## Data set: change in volume per atom, maximum atomic spin moment and distance to the site's neighbours of point defects in crystals that contain cobalt

The data set covers 9 point defects in crystals that contain cobalt. Their change in volume per atom, maximum atomic spin moment and distance to the site's neighbours are computed values, from PBE calculations run in the unnamed plane-wave code.

| crystal | crystal structure | defect | change in volume (%) | max. spin moment of an atom (μB) | mean distance to neighbours (Å) |
|---|---|---|---|---|---|
| Al7Co4Cu3 | P3m1 | 16.7% Cd | 3.28 | 1.22 | 2.940 |
| Al2CoNi | Heusler | Ag-doped, cell of 32 atoms | 2.31 | 0.59 | 2.608 |
| Co2NiRh | Pmm2 | 12.5% Ru | 1.84 | 1.89 | 2.592 |
| Co3Mo | P6_3/mmc | Ru-doped, cell of 24 atoms | 1.54 | 0.55 | 2.574 |
| Co5Pd2 | R-3m | 20% Ni | 0.06 | 1.88 | 2.549 |
| CaCoAgAs2 | I-4m2 | Ni-doped, cell of 30 atoms | 0.04 | 1.23 | 2.560 |
| InFe2Co4Sb | R-3m | Sn-doped, cell of 32 atoms | 0.02 | 2.95 | 2.764 |
| Zr2Co6Cu6P7 | Pm | 14.3% C | -1.84 | 0.30 | 2.291 |
| Zr2VCoH6 | Amm2 | Mo-doped, cell of 30 atoms | -2.51 | 0.69 | 2.122 |

Sorting the table by distance to the site's neighbours shows that the change in volume per atom is mostly larger where the distance to the site's neighbours is larger, though not in every case. Sn-doped InFe2Co4Sb and Ru-doped Co3Mo go against this tendency. The distance to the site's neighbours of Sn-doped InFe2Co4Sb is larger (2.764 Å compared with 2.574 Å), but its change in volume per atom, at 0.02 %, is smaller than the 1.54 % of Ru-doped Co3Mo. Across the set, change in volume per atom ranges from -2.51 % for Mo-doped Zr2VCoH6 to 3.28 % for Al7Co4Cu3 with 16.7% Cd.